The following table presents calculated values of the volume per atom, maximum zone-centre phonon frequency without LO shift and formation energy for 13 crystals of the CsCl type. The calculations were performed in Quantum ESPRESSO 7.5 with PBE.

```
crystal  volume per atom (Å³)  max. phonon at Γ, no LO shift (cm⁻¹)  formation energy (eV/atom)
FeCo                   11.519                                   246                       -0.07
AlCu                   13.321                                   242                       -0.15
TiW                    16.037                                   239                        0.09
ZnNi                   12.031                                   237                       -0.23
TiZn                   15.502                                   224                       -0.19
TiNi                   13.659                                   203                       -0.35
TaNb                   18.221                                   189                        0.00
ZrHf                   22.545                                   153                        0.13
TaRu                   15.954                                   137                       -0.27
NbRu                   15.944                                   122                       -0.17
AgPb                   24.549                                    75                        0.09
CsBr                   42.231                                    55                       -1.85
CsAu                   41.542                                    46                       -0.32
```

Of the crystals in the table, CsBr has the largest volume per atom (42.231 Å³) and FeCo the smallest (11.519 Å³). Crystals with a higher maximum zone-centre phonon frequency without LO shift tend to have a smaller volume per atom, although the relation is not strict. The tendency does not hold for TiW and TiNi. The maximum zone-centre phonon frequency without LO shift is 239 cm⁻¹ for TiW and 203 cm⁻¹ for TiNi, but the volume per atom of TiW, 16.037 Å³, is larger than the 13.659 Å³ of TiNi.